The 10 films with (001) faces that contain silicon considered here were each calculated with r2SCAN, using the unnamed code, and their ionisation energy, minimum direct gap and electron affinity are collected in the table.

| crystal | crystal structure | film | ionisation energy (eV) | minimum direct gap (eV) | electron affinity (eV) |
|---|---|---|---|---|---|
| Sr3SiO(001) | Pnma | 3.5 Å | 2.519 | 0.27 | 2.2 |
| KAgSiO3(001) | C2/c | 7.5 Å | 5.396 | 2.80 | 2.7 |
| MgSiO3(001) | C2/m | 11.1 Å | 6.323 | 3.40 | 2.9 |
| ZrSiO4(001) | I4_1/a | 13.1 Å | 7.728 | 4.66 | 3.2 |
| Si3Ge2(001) | C2/m | 16.1 Å, H-capped | 4.827 | 1.22 | 3.7 |
| SiGe(001) | C2/c | 9.6 Å, H-capped | 4.483 | 0.68 | 3.8 |
| SiGeO4(001) | P2_1/c | 9.4 Å | 7.447 | 3.51 | 3.9 |
| Si(001) | Ia-3 | 13.3 Å, H-capped | 4.381 | 0.28 | 4.1 |
| SiO2(001) | rutile | 4.0 Å | 7.248 | 3.10 | 4.4 |
| AlSiP3(001) | Pnma | 9.1 Å | 5.362 | 0.76 | 4.9 |

The data suggest a general tendency: where the minimum direct gap is larger, the ionisation energy is usually higher too. An exception is MgSiO3(001). Its minimum direct gap (3.40 eV) is larger than that of SiO2(001) (3.10 eV), yet its ionisation energy, 6.323 eV, is lower than the 7.248 eV of SiO2(001).